Computed net spin moment per atom, density and mean nearest-neighbour distance for crystals that contain bismuth

Using VASP and r2SCAN, we obtained the net spin moment per atom, density and mean nearest-neighbour distance of 9 crystals that contain bismuth, listed in the table that follows. We include the mean atomic mass for reference. It is obtained from the formula, not computed.

```
crystal	structure	mean atomic mass (u)	net moment per atom (μB)	density (g/cm³)	mean nearest-neighbour distance (Å)
ZrTiFe2Pb2Bi2O12	C2	63.76	0.50	7.7	2.00
BiFeO3	cubic perovskite	62.56	0.81	9.0	2.10
CeCu2BiSe2O2	P4mm	83.27	0.12	7.9	2.41
CoAg2Bi	Heusler	120.91	0.50	10.2	2.94
NaFeBi2O6	R3	59.28	0.50	7.3	2.09
GdBi	rock salt	183.12	3.50	9.4	3.19
AlFe2BiO6	R3	44.36	0.00	6.7	1.97
HoBi	rock salt	186.95	1.96	9.8	3.16
RbMnBi	P4/nmm	116.46	0.00	5.7	3.17
```

The density and the net spin moment per atom largely go together in this set: a higher density usually comes with a larger net spin moment per atom. One exception is given by CeCu2BiSe2O2 and NaFeBi2O6: the density is higher for CeCu2BiSe2O2 (7.9 g/cm³) than for NaFeBi2O6 (7.3 g/cm³), while the net spin moment per atom is smaller for CeCu2BiSe2O2 (0.12 μB) than for NaFeBi2O6 (0.50 μB).

A second exception is CoAg2Bi, which has a higher density than BiFeO3 (10.2 g/cm³ against 9.0 g/cm³), yet its net spin moment per atom is smaller than that of BiFeO3 (0.50 μB against 0.81 μB). The mean net spin moment per atom is 0.39 μB among the 5 entries that contain oxygen and 1.49 μB among those that do not.